Computed values: surface energy, ionisation energy, band gap and mean nearest-neighbour distance of films that contain oxygen

This table holds calculated surface energy, ionisation energy, band gap and mean nearest-neighbour distance for 8 films that contain oxygen. The method was HSE06, run in the unnamed code.

```
crystal,crystal structure,film,surface energy (J/m²),ionisation energy (eV),band gap (eV),mean nearest-neighbour distance (Å)
Li2O(010),Pnma,4.6 Å,0.813,4.722,3.684,1.810
SrO2(100),Cmcm,10.3 Å,0.388,5.038,3.958,1.803
LaNbO4(110),C2/c,14.6 Å,0.956,6.190,5.330,1.944
ZnAlNO(100),Pca2_1,8.2 Å,1.603,6.224,3.074,1.812
CaMoO4(101),I4_1/a,14.2 Å,0.534,7.270,5.222,1.860
HfO2(010),Pnma,9.9 Å,1.298,8.492,5.418,2.056
ScVO4(101),I4_1/a,13.2 Å,0.746,7.551,4.214,1.767
YTaO4(110),C2/c,4.7 Å,1.044,7.364,5.797,1.928
```

The band gap ranges from 3.074 eV for ZnAlNO(100) to 5.797 eV for YTaO4(110). Crystals with a larger mean nearest-neighbour distance mostly have a larger band gap as well. Check ZnAlNO(100) and ScVO4(101) for yourself. ZnAlNO(100) has the larger mean nearest-neighbour distance (1.812 Å, against 1.767 Å for ScVO4(101)), yet its band gap (3.074 eV) is smaller than that of ScVO4(101) (4.214 eV).